## Calculated Young's modulus, lattice parameter b and lattice parameter c of crystals of space group F222

For 8 crystals of space group F222, the Young's modulus, lattice parameter b and lattice parameter c have been calculated with PET-MAD-S 1.6, using UPET 0.3.1. The results are collected in the table below.

```
crystal     Young's modulus (GPa)  b (Å)   c (Å)
HfWSi4                        275   8.27  8.7947
HfTiSi2Ge2                    204   8.61  8.8033
TiWSi2Ge2                     279   8.66  8.3869
HfNbGe4                       222   8.75  8.9853
TiNbGe4                       219   8.64  8.8149
NbWSi4                        327   8.16  8.7729
TiWSi4                        323   8.11  8.6222
TiMoSi2Ge2                    291   8.35  8.6617
```

Where the lattice parameter c is larger, the Young's modulus is usually lower. This does not hold for NbWSi4 and TiWSi2Ge2. The lattice parameter c is 8.7729 Å for NbWSi4 and 8.3869 Å for TiWSi2Ge2, while the Young's modulus is 327 GPa and 279 GPa, so the Young's modulus of NbWSi4 is higher. The 4 crystals that contain tungsten have a mean Young's modulus of 301 GPa, compared with 234 GPa for the others. Among all entries, the Young's modulus is highest for NbWSi4, with 327 GPa, and lowest for HfTiSi2Ge2, with 204 GPa. Although the lattice parameter c of HfWSi4 (8.7947 Å) is close to that of TiNbGe4 (8.8149 Å), their Young's moduli differ markedly, at 275 GPa and 219 GPa.